The table below lists the electron affinity and band gap of 18 single layers that contain selenium, all calculated with PBEsol in Quantum ESPRESSO.

| crystal | electron affinity (eV) | band gap (eV) |
|---|---|---|
| BiSb3Se2S4 | 5.2 | 0.682 |
| GeSnSe2 | 3.4 | 0.967 |
| HfPtSe4 | 4.6 | 0.601 |
| BiSb3Se6 | 5.0 | 0.536 |
| Zr3TiSe4S4 | 5.4 | 0.145 |
| Bi4Sb2Se9 | 5.1 | 0.540 |
| Pt2SnTe2Se2S2 | 4.3 | 1.270 |
| GeSnSe4 | 5.5 | 0.223 |
| HgSbSeS2 | 4.8 | 1.011 |
| Y2Te2Se | 5.0 | 0.761 |
| WMo3Se8 | 3.8 | 1.543 |
| ZrSn2Se6 | 5.6 | 0.253 |
| WMoSeS3 | 3.9 | 1.797 |
| MgSc2Se4 | 4.2 | 1.449 |
| InSb2Se4Br | 4.4 | 1.181 |
| Sn4TeSe3 | 3.5 | 0.570 |
| Al3GaTe2SeS | 3.9 | 1.708 |
| GeSnBi4Se8 | 5.0 | 0.400 |

- Of all the entries, ZrSn2Se6 comes out with the largest electron affinity (5.6 eV) and GeSnSe2 with the smallest electron affinity (3.4 eV).
- There is a general tendency here: where the band gap is larger, the electron affinity is usually smaller.
- One exception is InSb2Se4Br against Sn4TeSe3: InSb2Se4Br has the larger band gap (1.181 eV against 0.570 eV), yet its electron affinity is larger, at 4.4 eV compared with 3.5 eV.
- The 4 crystals that contain bismuth have a mean electron affinity of 5.1 eV, compared with 4.5 eV for the rest.